For 9 films with (110) faces that contain chlorine, the electron affinity and band gap given here were computed at the PBE level using GPAW.

```
crystal        crystal structure                     film  electron affinity (eV)  band gap (eV)
K3Ag2Cl5(110)                  –  11 Å, Ag at the surface                   4.736          2.289
CsKSnCl6(110)              F-43m                    7.4 Å                   4.384          2.795
CuCl(110)            zinc blende                    9.6 Å                   4.141          1.092
ZnCl2(110)                 I-42d                    8.3 Å                   4.011          3.701
K6BrCl5(110)                P2/m                    7.9 Å                   1.939          3.364
BaSrCl4(110)                   –  10 Å, Sr at the surface                   1.838          4.555
LiCl(110)              rock salt                   10.7 Å                   1.630          5.161
BaCl2(110)                     –  10 Å, Ba at the surface                   1.442          4.792
KCl(110)               CsCl type                   16.3 Å                   1.307          4.256
```

The electron affinities range from 1.307 eV for KCl(110) to 4.736 eV for K3Ag2Cl5(110). The electron affinities and band gaps broadly run against each other: where the electron affinity is larger, the band gap is mostly smaller. A case that does not fit is the comparison of LiCl(110) (electron affinity 1.630 eV, band gap 5.161 eV) with KCl(110) (electron affinity 1.307 eV, band gap 4.256 eV), where the larger electron affinity is accompanied by a larger band gap.